Calculated minimum optical phonon frequency, formation energy and density of crystals of space group Cmmm

For 8 crystals of space group Cmmm, minimum optical phonon frequency, formation energy and density were calculated with SevenNet-l3i5, using SevenNet.

| crystal | min. optical phonon at Γ (cm⁻¹) | formation energy (eV/atom) | density (g/cm³) |
|---|---|---|---|
| MgZnF4 | 75 | −2.9613 | 3.90 |
| MgCdF4 | 59 | −2.8782 | 4.31 |
| YSc2Al3O9 | −286 | −2.9627 | 4.47 |
| Sc2InBN4 | −693 | −0.4819 | 5.13 |
| MgHgF4 | 33 | −2.4575 | 5.82 |
| GeSnO4 | 122 | −1.5772 | 6.34 |
| MnAl4NiRh2 | 83 | −0.7933 | 6.70 |
| NbBiO4 | −153 | −1.9274 | 6.94 |

Here the minimum optical phonon frequency says little about the density. Split by whether they contain magnesium, the crystals give mean minimum optical phonon frequency values of 56 cm⁻¹ (3 crystals) and −185 cm⁻¹ (the rest). Imaginary phonon frequencies appear in the table with a minus sign. Their presence means the structure cannot be stable in this form. Not every crystal here is known to be makeable. Calculations of this kind cannot settle that, and some of these crystals exist only on paper.